# Calculated minimum direct gaps of crystals that contain phosphorus

The table below lists the minimum direct gaps of 8 crystals that contain phosphorus, calculated with PBE+D3(BJ) in Quantum ESPRESSO. Structural relaxation was carried out beforehand with a different method, LDA. The column for mean atomic mass is derived from the chemical formulae rather than from the calculations.

\begin{tabular}{lrrr}
\hline
crystal & structure & minimum direct gap (eV) & mean atomic mass (u) \\
\hline
BP & wurtzite & 2.759 & 20.9 \\
NaMgP & P6\_3mc & 0.968 & 26.1 \\
Ga4InP5 & R3m & 1.250 & 54.9 \\
In2BAsP2 & Imm2 & 0.726 & 62.9 \\
GaIn2AsP2 & Imm2 & 0.715 & 72.7 \\
AlIn2As2P & Cm & 0.883 & 72.9 \\
Ga2In4As3P3 & Cm & 0.381 & 76.4 \\
AlIn3As3P & R3m & 0.438 & 78.4 \\
\hline
\end{tabular}

Among the crystals in the table, BP has the largest minimum direct gap, at 2.759 eV, and Ga2In4As3P3 has the smallest minimum direct gap, at 0.381 eV. For most pairs of crystals in the table, the one with the higher mean atomic mass has the smaller minimum direct gap. One departure from the trend concerns Ga4InP5 and NaMgP. With 54.9 u against 26.1 u, Ga4InP5 has the higher mean atomic mass, but its minimum direct gap (1.250 eV) is larger than that of NaMgP (0.968 eV). Averaged over the 5 crystals that contain arsenic, the minimum direct gap is 0.629 eV. The remaining crystals average 1.659 eV.